The table below covers 17 crystals of space group R32 and gives the volume per atom and elastic constant C11 of each. PET-OMAD-S calculations in UPET 0.3.1 supply every value.

| crystal | volume per atom (Å³) | C11 (GPa) |
|---|---|---|
| TaV2N3 | 9.2 | 571.53 |
| Ru11Mo | 13.5 | 555.14 |
| Au5Sb | 18.1 | 47.10 |
| VW2N3 | 9.6 | 545.07 |
| Al2W3Mo3 | 15.0 | 404.71 |
| GaInS3 | 20.0 | 135.29 |
| TaNb2N3 | 10.7 | 527.99 |
| Ni3Se2 | 14.5 | 204.40 |
| Zr3Mo3Si2 | 16.6 | 267.21 |
| AlInS3 | 19.5 | 146.76 |
| Ta3Nb3Al2 | 17.1 | 225.13 |
| Ta3Nb3Pb2 | 18.7 | 210.64 |
| Nb3Al2W3 | 16.1 | 301.63 |
| Ni3S2 | 12.8 | 241.01 |
| Ta3Nb3Ge2 | 16.7 | 260.21 |
| TaW2N3 | 10.3 | 555.63 |
| Al2Ru3Mo3 | 14.3 | 349.36 |

At 571.53 GPa, the elastic constant C11 of TaV2N3 is the highest in the table. Au5Sb sits at the other end with 47.10 GPa. A larger volume per atom generally goes with a lower elastic constant C11 in this table. Al2W3Mo3 breaks the pattern relative to Ni3S2. Its volume per atom is larger (15.0 Å³ against 12.8 Å³), while its elastic constant C11 is higher (404.71 GPa against 241.01 GPa). The mean elastic constant C11 is 550.06 GPa among the 4 crystals that contain nitrogen and 257.58 GPa among the others.